Using VASP and PBE, we calculated the formation energy and volume per atom for 17 crystals of space group P4/mmm, and the table shows the results.

```
crystal    formation energy (eV/atom)  volume per atom (Å³)
FeNi2Mo                         −0.02                  12.3
Al3Co4C2                        −0.01                  10.1
Ba2TlCuO5                       −1.49                  16.0
NaSmS2                          −1.57                  23.4
CeLuSn6                         −0.43                  26.1
Li6Se2ICl                       −1.24                  23.0
InAgSe                           0.05                  29.1
Sr2TaBiO6                       −2.31                  15.7
Tm2In8Ni                        −0.30                  23.3
In2CuSn                          0.09                  22.6
TiAu2MoO6                       −1.29                  12.1
Ru2Si5                          −0.26                  15.1
Y4Ga16Co3                       −0.51                  17.6
BaCaZr2O6                       −3.22                  14.7
Ni2Si5                          −0.10                  13.9
Sc3AlN4                         −1.65                  10.9
TaNbCo2                         −0.09                  14.6
```

In this table, volume per atom and formation energy show no clear connection. The 4 crystals that contain oxygen have a mean formation energy of −2.08 eV/atom, compared with −0.46 eV/atom for the rest.

As a rule, PBE slightly overestimates volumes, so its densities are slightly too low.